The values of minimum direct gap and mean nearest-neighbour distance in this table are calculated, not measured. They come from PW91 runs in SIESTA 5.4.2 for 13 crystals that contain germanium. Mean atomic masses are taken from the formulas.

| crystal | structure | minimum direct gap (eV) | mean atomic mass (u) | mean nearest-neighbour distance (Å) |
|---|---|---|---|---|
| GeC2O6 | C222 | 3.623 | 21.4 | 1.44 |
| Si5GeN8 | I-4 | 3.507 | 23.2 | 1.77 |
| Si3GeO8 | Pmmm | 3.160 | 23.7 | 1.81 |
| SiGeO4 | P-6m2 | 3.451 | 27.5 | 1.66 |
| Zr2SiGeO8 | I-4 | 3.943 | 34.3 | 1.81 |
| GeO2 | P6_222 | 2.603 | 34.9 | 1.78 |
| GeO2 | P1 | 3.602 | 34.9 | 1.79 |
| Si2Ge | P3m1 | 1.047 | 42.9 | 2.41 |
| Si2Ge | C2/m | 1.155 | 42.9 | 2.40 |
| Si2Ge | P-3m1 | 1.085 | 42.9 | 2.39 |
| SiGe | wurtzite | 0.394 | 50.4 | 2.43 |
| Hf3GeO8 | Pmmm | 1.164 | 61.3 | 2.04 |
| Cs2Ge2Br3Cl3 | P-4m2 | 0.905 | 75.7 | 2.96 |

The mean nearest-neighbour distance is largest for Cs2Ge2Br3Cl3, with 2.96 Å. It is smallest for GeC2O6, with 1.44 Å. The mean atomic mass and the mean nearest-neighbour distance tend to rise together. Some crystals do not follow this. Compare Hf3GeO8 with Si2Ge (P3m1). The mean atomic mass of Hf3GeO8 is higher, at 61.3 u versus 42.9 u. Its mean nearest-neighbour distance, at 2.04 Å versus 2.41 Å, is smaller all the same.